# Properties of crystals that contain gallium: band gaps

The table lists the band gaps of 15 crystals that contain gallium, as calculated with LDA in SIESTA. All structures had previously been relaxed using PBE. No calculation is involved in the mean atomic mass, which is fixed by the formula.

\begin{tabular}{lrr}
\hline
crystal & mean atomic mass (u) & band gap (eV) \\
\hline
AlGaO3 (R-3) & 28.94 & 3.643 \\
ScGaN2 (C2/m) & 35.67 & 1.410 \\
Al2GaIn3Cu6O12 (P-31m) & 43.39 & 0.600 \\
ScAlGa2In4N8 (C2) & 48.92 & 1.213 \\
GaIn2N3 (I-4m2) & 56.90 & 0.000 \\
Al2GaIn3AsP5 (Cm) & 58.16 & 0.863 \\
Al3Ga2As5 (R3m) & 59.50 & 0.800 \\
Ga5SbAs2P2 (R3m) & 68.22 & 0.000 \\
AlGaIn3As3N2 (Cm) & 69.39 & 0.000 \\
AlGa2In2As5 (R3m) & 77.07 & 0.000 \\
Al2Ga2Sb3As (Cm) & 79.20 & 0.182 \\
Al2GaSb3 (Imm2) & 81.49 & 0.626 \\
GaIn5As6 (Cm) & 91.11 & 0.000 \\
AlGaIn2Sb4 (Fmm2) & 101.67 & 0.000 \\
CaZrGa2Pb2 (Amm2) & 114.19 & 0.000 \\
\hline
\end{tabular}

In general, the band gap is smaller where the mean atomic mass is higher. An exception is seen for Al2GaSb3 and GaIn2N3: Al2GaSb3 has the higher mean atomic mass of the two (81.49 u against 56.90 u), yet its band gap is larger (0.626 eV against 0.000 eV).